### Data set on crystals that contain oxygen, with minimum direct gaps

This entry records minimum direct gaps of 9 crystals that contain oxygen. The values were calculated with LDA, using ABINIT 10.8.3. Relaxation of the structures had been done with r2SCAN, ahead of the calculations listed here. Unlike the other columns, the mean atomic mass followed directly from the formula.

```
crystal	structure	mean atomic mass (u)	minimum direct gap (eV)
Ca4Bi2O	I4/mmm	84.90	1.05
BaTiO3	P4mm	46.64	2.26
PbZrO3	cubic perovskite	69.28	2.35
CaSnO3	R-3	41.36	3.31
KBrO3	R3m	33.40	3.61
NaCNO	R3m	16.25	4.43
SiO2	Cc	20.03	5.55
SiO2	rutile	20.03	5.56
SiO2	P6_222	20.03	5.69
```

Of the crystals listed, SiO2 (P6_222) had the largest minimum direct gap, 5.69 eV, and Ca4Bi2O the smallest minimum direct gap, 1.05 eV. A tendency showed between mean atomic mass and minimum direct gap: as one rose, the other mostly fell. Against this tendency, SiO2 (rutile) had a higher mean atomic mass than NaCNO (20.03 u and 16.25 u) but a larger minimum direct gap (5.56 eV and 4.43 eV). Of the crystals listed, 3 contain silicon. Their mean minimum direct gap was 5.60 eV, that of the others 2.83 eV.